## Calculated density, formation energy and longitudinal speed of sound of crystals that contain bismuth

We report the density, formation energy and longitudinal speed of sound of 21 crystals that contain bismuth. The values were obtained from MACE-MPA-0 calculations in MACE.

\begin{tabular}{lrrr}
\hline
crystal & density (g/cm³) & formation energy (eV/atom) & longitudinal speed of sound (km/s) \\
\hline
Mg2BiSb3O12 (Cmm2) & 6.26 & -1.8025 & 6.4 \\
Sc3BiO6 (R-3) & 5.57 & -3.0477 & 6.1 \\
BaNaTiBiO6 (F-43m) & 6.14 & -2.1837 & 6.1 \\
Sc2AlBiO6 (R32) & 5.53 & -2.7425 & 5.8 \\
Sc3BBi (Pm-3m) & 5.75 & -0.5396 & 4.8 \\
GaInBi2O6 (R3) & 8.14 & -1.5081 & 4.8 \\
GaBiO3 (C2/m) & 7.25 & -1.6612 & 4.4 \\
HfCoBi (half-Heusler) & 12.44 & -0.3469 & 4.3 \\
Al8Bi3Sb3P2 (P3m1) & 4.61 & -0.1119 & 4.2 \\
Zr5Bi3Sb (P6\_3/mcm) & 9.51 & -0.4391 & 4.1 \\
LiZrTiBiO6 (Cm) & 4.85 & -2.5974 & 4.1 \\
Bi2O5 (Cmmm) & 6.59 & -0.7451 & 4.0 \\
LaLuBiAs (R3m) & 8.39 & -1.1817 & 3.6 \\
BaSrMg4Bi4 (P-3m1) & 5.72 & -0.6000 & 3.3 \\
Co3Bi2P2 (C2/m) & 9.23 & -0.0817 & 3.3 \\
BaMg2Bi2 (P-3m1) & 5.79 & -0.6137 & 3.2 \\
CuGeBiSe (R3m) & 6.60 & -0.0520 & 3.2 \\
CsBi2 (cubic Laves) & 7.78 & -0.2885 & 2.5 \\
Co3Bi2Te2 (C2/m) & 8.81 & -0.0282 & 2.4 \\
NaBi2 (cubic Laves) & 7.15 & -0.1211 & 2.4 \\
AgAuBi8 (C222) & 10.77 & 0.0373 & 2.3 \\
\hline
\end{tabular}

The highest longitudinal speed of sound in the table belongs to Mg2BiSb3O12, at 6.4 km/s, and the lowest longitudinal speed of sound to AgAuBi8, at 2.3 km/s. There is a tendency for the longitudinal speed of sound to be lower where the formation energy is higher.

Al8Bi3Sb3P2 and BaMg2Bi2 run against this tendency. Al8Bi3Sb3P2 has the higher formation energy of the two (-0.1119 eV/atom against -0.6137 eV/atom), yet its longitudinal speed of sound is higher (4.2 km/s against 3.2 km/s). The comparison of Sc3BBi with LiZrTiBiO6 also departs from the tendency. The formation energy is -0.5396 eV/atom for Sc3BBi and -2.5974 eV/atom for LiZrTiBiO6, so it is higher for Sc3BBi. The longitudinal speed of sound of Sc3BBi, 4.8 km/s, is nonetheless higher than the 4.1 km/s obtained for LiZrTiBiO6.